## Crystals of space group P4/mmm, calculated maximum zone-centre phonon frequency without LO shift and elastic constant C44

The table lists maximum zone-centre phonon frequency without LO shift and elastic constant C44 for 10 crystals of space group P4/mmm, calculated with PET-OMat-S in UPET 0.3.1.

```
crystal     max. phonon at Γ, no LO shift (cm⁻¹)  C44 (GPa)
Cs2InAuI6                                  133.1          6
CaSm                                       149.7         18
Ti3Nb2MoN6                                 591.9         19
Mn2CdNi                                    213.2         71
TiAl6W                                     364.6         91
Mn4Co3Ni                                   291.1        107
Mn6SiGe                                    344.9        127
Fe2Ni5Pt                                   266.7        130
Co2NiRh                                    237.8        139
NiMo                                       231.8        148
```

Here the maximum zone-centre phonon frequency without LO shift says little about the elastic constant C44. Of all crystals here, Ti3Nb2MoN6 has the highest maximum zone-centre phonon frequency without LO shift and Cs2InAuI6 the lowest.